The table lists the formation energy, bulk modulus and Young's modulus of 20 crystals that contain gallium, calculated with MACE-MPA-0 in MACE.

| crystal | structure | formation energy (eV/atom) | bulk modulus (GPa) | Young's modulus (GPa) |
|---|---|---|---|---|
| GaSbSe3 | Cc | −0.38 | 18.4 | 23.09 |
| GaIn5SbAs5 | P3m1 | −0.23 | 50.7 | 55.44 |
| Ga2In2SbAs2P | Pm | −0.22 | 53.3 | 63.71 |
| AlGaInSbAs2 | C2 | −0.26 | 55.0 | 67.31 |
| GaTlAsP | Ima2 | −0.08 | 57.9 | 54.30 |
| Ga2In2SbP3 | Cmm2 | −0.23 | 62.5 | 74.73 |
| Ga8SbAsP6 | Cm | −0.36 | 73.7 | 100.08 |
| Ga8As2PN5 | Imm2 | −0.16 | 73.9 | 82.32 |
| MgAlGa3CdS8 | R3m | −0.78 | 79.2 | 75.05 |
| Al3GaInAs2P3 | Pm | −0.45 | 82.2 | 97.12 |
| YGaN2 | Cm | −0.92 | 103.8 | 95.84 |
| Li2GaInO4 | P2/m | −1.94 | 106.8 | 149.18 |
| Ga2Si2O7 | C2/c | −2.50 | 113.8 | 165.18 |
| Ga6PN5 | P31m | −0.36 | 114.6 | 175.47 |
| Sc2GaIn3Cu6O12 | P-31m | −1.70 | 127.3 | 109.30 |
| Y2GaTlO6 | R3 | −2.48 | 137.4 | 129.35 |
| MgScGa3CdO8 | R3m | −2.29 | 151.2 | 156.40 |
| GaRh3Ge2 | P6/mmm | −0.45 | 153.5 | 178.15 |
| Al3Ga3In2N8 | Pm | −0.68 | 157.8 | 220.22 |
| ScAl4Ga3N8 | Cm | −1.11 | 166.3 | 235.53 |

As a rule, where the bulk modulus is higher, the formation energy is lower. Compare Ga8As2PN5 with GaSbSe3: bulk modulus 73.9 GPa against 18.4 GPa, formation energy −0.16 eV/atom against −0.38 eV/atom. The bulk modulus of Ga8As2PN5 is higher, and still its formation energy is higher. The formation energy ranges from −2.50 eV/atom for Ga2Si2O7 to −0.08 eV/atom for GaTlAsP. Not all of these crystals need be makeable, and calculations of this kind cannot tell. Some exist only on paper.